GPAW calculations at the PBE level gave the formation energy, mean nearest-neighbour distance and band gap of the 12 crystals of space group I-42d listed here. Mean atomic masses are taken from the formula and were not calculated.

\begin{tabular}{lrrrr}
\hline
crystal & formation energy (eV/atom) & mean nearest-neighbour distance (Å) & band gap (eV) & mean atomic mass (u) \\
\hline
LiAlS2 & -1.2937 & 2.32 & 3.623 & 24.51 \\
AlCuO2 & -1.8312 & 1.88 & 0.000 & 30.63 \\
Si3Sn & 0.3408 & 2.58 & 0.000 & 50.74 \\
CdGeP2 & -0.1288 & 2.42 & 0.621 & 61.75 \\
ScCuSe2 & -0.9820 & 2.50 & 1.119 & 66.61 \\
LiInSe2 & -0.8839 & 2.59 & 1.585 & 69.93 \\
CuPbP2 & 0.1257 & 2.38 & 0.000 & 83.17 \\
ZnSnAs2 & -0.1905 & 2.54 & 0.000 & 83.48 \\
CdGeAs2 & -0.0994 & 2.53 & 0.000 & 83.72 \\
GaCuTe2 & -0.2971 & 2.61 & 0.203 & 97.12 \\
Ga2BiSb & -0.0907 & 2.72 & 0.000 & 117.55 \\
La2CdTe4 & -1.1568 & 3.05 & 0.528 & 128.66 \\
\hline
\end{tabular}

Mean nearest-neighbour distance and mean atomic mass mostly rise together here. One exception: Si3Sn has a larger mean nearest-neighbour distance than CuPbP2 (2.58 Å against 2.38 Å), while its mean atomic mass is lower (50.74 u against 83.17 u). LiInSe2 and CdGeAs2 also deviate. The mean nearest-neighbour distance of LiInSe2 is larger (2.59 Å against 2.53 Å), but its mean atomic mass, 69.93 u, is lower than the 83.72 u of CdGeAs2. The mean nearest-neighbour distance is largest for La2CdTe4 (3.05 Å) and smallest for AlCuO2 (1.88 Å).